Density, formation energy, mean nearest-neighbour distance and bulk modulus of crystals that contain germanium

Below are the density, formation energy, mean nearest-neighbour distance and bulk modulus for 7 crystals that contain germanium, calculated with PET-OMat-S as implemented in UPET.

| crystal | structure | density (g/cm³) | formation energy (eV/atom) | mean nearest-neighbour distance (Å) | bulk modulus (GPa) |
|---|---|---|---|---|---|
| MgGeN2 | R3m | 4.210 | −0.43 | 1.893 | 125.21 |
| HfSi2Ge2C | Imm2 | 5.800 | 0.13 | 2.193 | 92.73 |
| FeSiGe | Cmmm | 6.425 | −0.14 | 2.459 | 140.24 |
| Ni3MoSi2Ge2 | Pm | 7.141 | −0.22 | 2.384 | 153.32 |
| Ni2PtRuSi2Ge2 | Pm | 8.984 | −0.41 | 2.386 | 155.86 |
| Ni2PtRuSi2Ge2 | P1 | 9.009 | −0.44 | 2.375 | 157.16 |
| PdIrGe2 | P2_1/c | 11.340 | −0.40 | 2.488 | 146.12 |

There is a general tendency for the bulk modulus to be higher where the density is higher, with some exceptions. This does not hold for PdIrGe2 and Ni2PtRuSi2Ge2 (Pm): the density of PdIrGe2 is higher (11.340 g/cm³ compared with 8.984 g/cm³), but its bulk modulus is lower, 146.12 GPa against 155.86 GPa. The bulk modulus is highest for Ni2PtRuSi2Ge2 (P1), at 157.16 GPa, and lowest for HfSi2Ge2C, at 92.73 GPa.